### Density, density of states near the Fermi level, lattice parameter c and mean nearest-neighbour distance of crystals of space group P-31m

What follows is a table of 7 crystals of space group P-31m with their density, density of states near the Fermi level, lattice parameter c and mean nearest-neighbour distance. None of the values is measured. All were calculated at the LDA level using SIESTA.

```
crystal  density (g/cm³)  DOS within 0.2 eV of the Fermi level (states/eV per atom)  c (Å)  mean nearest-neighbour distance (Å)
Cr2N                7.11                                                        1.0  4.337                                1.890
V2N                 6.39                                                        0.5  4.468                                1.962
W2C                17.25                                                        0.5  4.712                                2.084
Ta2N               16.21                                                        0.3  4.886                                2.123
Nb2N                8.48                                                        0.4  4.932                                2.138
W2Si               12.80                                                        0.4  5.404                                2.421
W2Ge               13.56                                                        0.5  6.118                                2.454
```

Without a single exception, the crystals stand in the same order whether we rank them by mean nearest-neighbour distance or by lattice parameter c. No crystal in the table exceeds W2Ge in mean nearest-neighbour distance, which reaches 2.454 Å there, and none falls below Cr2N, at 1.890 Å. Consider the series W2C 2.084 Å, W2Si 2.421 Å, W2Ge 2.454 Å. Only one element changes, moving down its group, and each step brings a larger value of the mean nearest-neighbour distance.